Below are the shear modulus, density and elastic constant C33 for 7 crystals of three elements, calculated with PET-OMAD-S as implemented in UPET.

```
crystal            shear modulus (GPa)  density (g/cm³)  C33 (GPa)
WMoB4 (R-3m)                       210              9.9      630.4
VW2N3 (R32)                        159             13.3      633.5
Zr2Al3Ga3 (I-4m2)                   70              5.9      177.0
AlIn4Sb5 (R3m)                      22              5.4       85.7
ZnBi2S4 (I-42d)                     20              5.7       74.0
Pb5Te4S (I4/mmm)                    20              8.2      117.0
Mg2ZnTe3 (I-4m2)                    14              4.4       52.4
```

As a rough rule in this table, the density is higher for crystals whose elastic constant C33 is higher, although not every pair follows it. The trend breaks for Zr2Al3Ga3 relative to Pb5Te4S, where a higher elastic constant C33 (177.0 GPa rather than 117.0 GPa) comes with a density that is lower, namely 5.9 g/cm³ rather than 8.2 g/cm³. The density spans from 4.4 g/cm³ for Mg2ZnTe3 up to 13.3 g/cm³ for VW2N3.